# Calculated maximum shift of a host atom, outward shift of the neighbours and maximum gap near the Fermi level, point defects in crystals that contain lead

This entry records the maximum shift of a host atom, outward shift of the neighbours and maximum gap near the Fermi level of 9 point defects in crystals that contain lead. The values came from PBEsol calculations run in GPAW 26.7.0.

| crystal | crystal structure | defect | max. shift of a host atom (Å) | mean outward shift of neighbours (Å) | max. gap near the Fermi level (eV) |
|---|---|---|---|---|---|
| PbF2 | R-3m | Pb vacancy, −3% biaxial strain in the (111) plane, cell of 23 atoms | 0.408 | 0.4 | 2.9 |
| PbBi2Te4 | – | Bi vacancy, sheet, cell of 27 atoms | 0.928 | 0.2 | 0.9 |
| CdPbTeSe | R3m | Pb vacancy, cell of 27 atoms | 0.136 | 0.1 | 0.4 |
| SnPbO3 | cubic perovskite | Sn vacancy, cell of 39 atoms | 0.440 | 0.0 | 2.4 |
| Nb4Co4Sn3Pb | P-43m | Nb vacancy (site 1 of 2), cell of 23 atoms | 0.028 | 0.0 | 0.5 |
| AlPbS2F | P4/mmm | Pb vacancy, cell of 29 atoms | 0.317 | 0.0 | 0.9 |
| Pb2TeSe | C2/m | Pb vacancy (next to 2 Se and 4 Te), cell of 23 atoms | 0.226 | 0.0 | 0.4 |
| Pb4TeSeS2 | C2/m | Te vacancy, cell of 31 atoms | 0.184 | −0.1 | 0.2 |
| CdPb4Te4S | R3m | Cd-on-Pb antisite (site 1 of 4), cell of 30 atoms | 0.200 | −0.2 | 0.5 |

The largest maximum gap near the Fermi level in the table was found for the Pb vacancy in PbF2, at 2.9 eV. The smallest maximum gap near the Fermi level was that of the Te vacancy in Pb4TeSeS2, at 0.2 eV. In most cases, a crystal with a larger maximum gap near the Fermi level also showed a larger maximum shift of a host atom. One case ran the other way: the Pb vacancy in PbF2, with the larger maximum gap near the Fermi level (2.9 eV against 0.9 eV for the Bi vacancy in PbBi2Te4), had a maximum shift of a host atom of 0.408 Å, smaller than the 0.928 Å of the Bi vacancy in PbBi2Te4. The comparison of the Nb vacancy in Nb4Co4Sn3Pb with the Pb vacancy in Pb2TeSe likewise gave an exception. With 0.5 eV, the Nb vacancy in Nb4Co4Sn3Pb had the larger maximum gap near the Fermi level (0.4 eV for the Pb vacancy in Pb2TeSe), but its maximum shift of a host atom (0.028 Å) was smaller than that of the Pb vacancy in Pb2TeSe (0.226 Å). The 5 crystals that contain tellurium had a mean maximum gap near the Fermi level of 0.5 eV. The others had a mean of 1.7 eV.